## Lattice parameter a, density and longitudinal speed of sound of crystals with the half-Heusler structure that contain antimony

Each row is one of 11 crystals with the half-Heusler structure that contain antimony, and the columns give its lattice parameter a, density and longitudinal speed of sound as calculated with r2SCAN using GPAW.

```
crystal  a (Å)  density (g/cm³)  longitudinal speed of sound (km/s)
YPtSb    6.583             9.45                               4.326
YPdSb    6.576             7.41                               4.633
ScPtSb   6.356             9.36                               4.636
ScPdSb   6.347             7.10                               4.972
LiMgSb   6.338             3.99                               4.202
YNiSb    6.326             7.07                               5.053
LuNiSb   6.223             9.80                               4.496
ScNiSb   6.077             6.67                               5.639
NbFeSb   5.927             8.63                               5.858
TaFeSb   5.920            11.48                               5.265
VFeSb    5.762             7.94                               5.782
```

There is a clear tendency in the table. Crystals whose longitudinal speed of sound is higher usually have a lattice parameter a that is smaller. An exception is YPdSb: its longitudinal speed of sound is higher than that of LiMgSb (4.633 km/s against 4.202 km/s), yet its lattice parameter a is larger (6.576 Å against 6.338 Å). ScPdSb and LuNiSb also break the trend. Of the two, ScPdSb has the higher longitudinal speed of sound, 4.972 km/s compared with 4.496 km/s, yet its lattice parameter a, 6.347 Å, is larger than that of LuNiSb, 6.223 Å. Not every group series is steady: VFeSb 5.782 km/s, NbFeSb 5.858 km/s, TaFeSb 5.265 km/s. Here the longitudinal speed of sound neither rises nor falls all the way.